Below are 18 point defects in crystals that contain nitrogen. Their distance to the site's neighbours and density of states near the Fermi level come from PBEsol calculations run in VASP 6.6.1.

| crystal | crystal structure | defect | mean distance to neighbours (Å) | DOS within 0.4 eV of the Fermi level (states/eV per atom) |
|---|---|---|---|---|
| AlMo3C2N2 | P-3m1 | 12.5% O | 2.174 | 0.25 |
| TaN | NiAs type | O-doped, −1.5% biaxial strain in the (0001) plane, cell of 36 atoms | 2.244 | 0.25 |
| VWCN | R3m | 25% O | 2.277 | 0.52 |
| AlGaAsN | Pm | 25% S | 2.420 | 0.14 |
| ZrTiCN | P4/mmm | Nb-doped, cell of 32 atoms | 2.259 | 0.33 |
| Ti3NbN4 | Cmmm | 25% C | 2.117 | 0.36 |
| ZrHf3C2N2 | I4/mmm | O-doped, cell of 32 atoms | 2.346 | 0.22 |
| TaWN2 | Pmm2 | 25% O | 2.263 | 0.52 |
| ZrTiN2 | C2/m | 16.7% Hf | 2.191 | 0.39 |
| Ta4Nb2N3 | C2/m | 8.33% Sb | 2.449 | 0.40 |
| ZrHf5N6 | P2/m | 16.7% C | 2.250 | 0.27 |
| Hf2Ti3CN4 | R-3m | 16.7% Zr | 2.256 | 0.36 |
| Ta3Nb3V2N8 | P3m1 | 12.5% B | 2.409 | 0.27 |
| Zr2TiN3 | P-3m1 | W-doped, cell of 24 atoms | 2.186 | 0.37 |
| ZrN | NiAs type | 25% Hf | 2.254 | 0.28 |
| AlGa3PN3 | P3m1 | Hg-doped, cell of 32 atoms | 2.250 | 0.07 |
| Al2AsN | Cm | Sn-doped, cell of 32 atoms | 2.154 | 0.11 |
| TiMo3C2N2 | P-3m1 | S-doped, cell of 32 atoms | 2.284 | 0.35 |

Of the crystals in the table, Ta4Nb2N3 with 8.33% Sb has the largest distance to the site's neighbours, 2.449 Å, and Ti3NbN4 with 25% C the smallest, 2.117 Å. Knowing the density of states near the Fermi level of a crystal in this set says little about its distance to the site's neighbours. Averaged over the 4 crystals that contain tantalum, the distance to the site's neighbours is 2.341 Å. Over the rest it is 2.244 Å.